### Results for crystals with the zinc-blende structure: formation energy and lattice parameter a

For 9 crystals with the zinc-blende structure, the formation energy and lattice parameter a were calculated with SCAN in GPAW 26.7.0. The results are given below.

```
crystal  formation energy (eV/atom)   a (Å)
AlP                           -0.76  5.4703
HgTe                          -0.19  6.4816
HfC                           -0.46  5.0064
SiPb                           0.39  6.1637
BP                            -0.50  4.5296
ZrC                           -0.45  5.0706
GaP                           -0.46  5.4751
TiN                           -1.64  4.5747
InP                           -0.35  5.8818
```

The formation energy mostly increases along with the lattice parameter a, with some exceptions. Compare AlP and HfC: the lattice parameter a is 5.4703 Å for AlP and 5.0064 Å for HfC, so AlP has the larger lattice parameter a. Its formation energy is nevertheless lower, at -0.76 eV/atom against -0.46 eV/atom.